This entry lists 14 films with (11-20) faces together with their surface energy and band gap, which I obtained from PBEsol calculations in VASP 6.6.1.

<table>
<tr><th>crystal</th><th>crystal structure</th><th>film</th><th>surface energy (J/m²)</th><th>band gap (eV)</th></tr>
<tr><td>SrSi2(11-20)</td><td>R-3m</td><td>5.8 Å</td><td>0.854</td><td>0.00</td></tr>
<tr><td>TiWC2(11-20)</td><td>P-6m2</td><td>5.4 Å</td><td>2.412</td><td>0.00</td></tr>
<tr><td>CoNiCu(11-20)</td><td>P3m1</td><td>4.9 Å</td><td>2.463</td><td>0.00</td></tr>
<tr><td>ZrTiVN3(11-20)</td><td>P3m1</td><td>4.6 Å</td><td>2.709</td><td>0.00</td></tr>
<tr><td>Zr2HfNbN4(11-20)</td><td>P-6m2</td><td>4.6 Å</td><td>2.704</td><td>0.00</td></tr>
<tr><td>NiPd(11-20)</td><td>R-3m</td><td>6.6 Å</td><td>2.064</td><td>0.00</td></tr>
<tr><td>Co2Cu(11-20)</td><td>CdI2 type</td><td>3.7 Å</td><td>2.541</td><td>0.00</td></tr>
<tr><td>HfTaCN(11-20)</td><td>R3m</td><td>7.9 Å</td><td>3.297</td><td>0.00</td></tr>
<tr><td>In2CS(11-20)</td><td>R3m</td><td>7.6 Å</td><td>0.861</td><td>0.59</td></tr>
<tr><td>LiSbTe2(11-20)</td><td>R-3m</td><td>4.3 Å</td><td>0.263</td><td>1.07</td></tr>
<tr><td>In4AsP2N(11-20)</td><td>R3m</td><td>4.0 Å</td><td>0.421</td><td>1.61</td></tr>
<tr><td>CaSb2O6(11-20)</td><td>P-31m</td><td>7.9 Å</td><td>1.414</td><td>1.68</td></tr>
<tr><td>GaIn3P4(11-20)</td><td>R3m</td><td>4.1 Å</td><td>0.558</td><td>1.74</td></tr>
<tr><td>AlBiO3(11-20)</td><td>R3c</td><td>10.7 Å</td><td>1.347</td><td>2.16</td></tr>
</table>

On the whole, the band gap is smaller where the surface energy is higher. An exception I find is AlBiO3(11-20), whose surface energy (1.347 J/m²) is higher than that of LiSbTe2(11-20) (0.263 J/m²) while its band gap (2.16 eV) is larger than that of LiSbTe2(11-20) (1.07 eV).

A further exception appears when I compare CaSb2O6(11-20) with SrSi2(11-20). CaSb2O6(11-20) has the higher surface energy of the two, 1.414 J/m² against 0.854 J/m², yet the band gap of CaSb2O6(11-20) is larger, with 1.68 eV against 0.00 eV for SrSi2(11-20). Mean surface energy: 0.613 J/m² over the 3 crystals that contain indium, 2.006 J/m² over the rest.